Effective hole mass, minimum direct gap and volume per atom across crystals that contain tin

Values for effective hole mass, minimum direct gap and volume per atom of 11 crystals that contain tin come from PBEsol calculations run in VASP.

| crystal | structure | hole mass (mₑ) | minimum direct gap (eV) | volume per atom (Å³) |
|---|---|---|---|---|
| Ca2TiSnO6 | Amm2 | 1.48 | 3.5 | 12.5 |
| HfSi2Ge4SnO16 | Cm | 1.44 | 2.1 | 9.7 |
| Li4Ti2SiSnO10 | P-4m2 | 1.57 | 3.4 | 11.0 |
| HfSi2SnO8 | Pm | 1.67 | 2.3 | 10.0 |
| TiSnPb2O6 | R3m | 0.73 | 2.7 | 13.0 |
| ZrSn3O6 | P4/mmm | 0.39 | 1.7 | 13.7 |
| Hf2SiSnO8 | Pm | 1.85 | 2.7 | 11.2 |
| BeAg2SnS4 | I-4 | 0.47 | 0.9 | 20.5 |
| Si10Ge5Sn | P1 | 0.15 | 0.4 | 21.6 |
| Ag3SnP7 | P2_1/m | 0.53 | 0.6 | 19.5 |
| K5SnAs3 | P2_1/c | 0.37 | 0.6 | 32.0 |

Crystals with a larger volume per atom mostly have a smaller effective hole mass. Hf2SiSnO8 and HfSi2Ge4SnO16 go against this: Hf2SiSnO8 has the larger volume per atom (11.2 Å³ vs 9.7 Å³), yet its effective hole mass is larger (1.85 mₑ vs 1.44 mₑ).

Mean volume per atom: 11.6 Å³ for the 7 crystals that contain oxygen, 23.4 Å³ for the others. At 32.0 Å³, the volume per atom of K5SnAs3 is the largest here. The volume per atom of HfSi2Ge4SnO16, 9.7 Å³, is the smallest.